## Calculated density of states near the Fermi level and maximum atomic spin moment of point defects in crystals that contain iron

Listed here are 12 point defects in crystals that contain iron with their density of states near the Fermi level and maximum atomic spin moment, each obtained from a PBEsol calculation in Quantum ESPRESSO.

| crystal | crystal structure | defect | DOS within 0.4 eV of the Fermi level (states/eV per atom) | max. spin moment of an atom (μB) |
|---|---|---|---|---|
| FeB | Cmcm | 25% Cr | 0.712 | 1.5 |
| Fe3N | P6_322 | 25% C | 0.855 | 1.9 |
| Fe | bcc | 12.5% Mn | 1.069 | 2.2 |
| Fe3Ge | Cu3Au type | Ge vacancy, cell of 31 atoms | 0.727 | 2.3 |
| Ti3Fe5 | Im-3m | 16.7% Co | 0.689 | 2.4 |
| Li2FeNiO4 | I-4m2 | Ni vacancy, cell of 31 atoms | 0.370 | 2.6 |
| Fe3Pt | Cu3Au type | O interstitial, cell of 33 atoms | 1.053 | 2.6 |
| Fe6NiPt | P4/mmm | Ni-on-Pt antisite, cell of 32 atoms | 0.954 | 2.7 |
| FeCo3Ni3Pt | Pmm2 | 16.7% Ir | 1.149 | 2.8 |
| FeCo | CsCl type | Ru-doped, cell of 32 atoms | 0.848 | 2.8 |
| FeRu2Sn | Heusler | Ru vacancy, cell of 31 atoms | 0.749 | 3.1 |
| MnFePt6 | P4/mmm | 8.33% Ag | 0.834 | 3.8 |

Across these crystals, density of states near the Fermi level does not follow maximum atomic spin moment in any obvious way. Taking the 4 crystals that contain platinum separately, their mean maximum atomic spin moment is 3.0 μB, and that of the others 2.4 μB.